Table of band gaps for crystals that contain iodine

For 10 crystals that contain iodine, the band gaps were calculated with LDA in ABINIT and are given in the table. Prior to these calculations, the structures had been relaxed with PBE+D3(BJ). The mean atomic mass is not a calculated result but follows from the formula.

```
crystal   structure  band gap (eV)  mean atomic mass (u)
BeIBr          Ima2            4.3                  71.9
NaI       rock salt            3.5                  74.9
Ca2I3Br        P3m1            3.4                  90.1
NaI        P6_3/mmc            3.3                  74.9
NaI        I4_1/amd            2.4                  74.9
Pb2I3Br        P3m1            2.0                 145.8
BiIO         P4/nmm            1.5                 117.3
CuI            P3m1            1.4                  95.2
ScNbP2I2         Pm            0.5                  75.6
SiPbI6           C2            0.5                 124.6
```

The band gap mostly decreases as the mean atomic mass increases. An exception is Pb2I3Br: its mean atomic mass is higher than that of ScNbP2I2 (145.8 u against 75.6 u), yet its band gap is larger (2.0 eV against 0.5 eV). NaI (rock salt) and ScNbP2I2 have nearly the same mean atomic mass (74.9 u and 75.6 u), but their band gap differs clearly (3.5 eV and 0.5 eV).

Measured band gaps are usually larger than those calculated with LDA.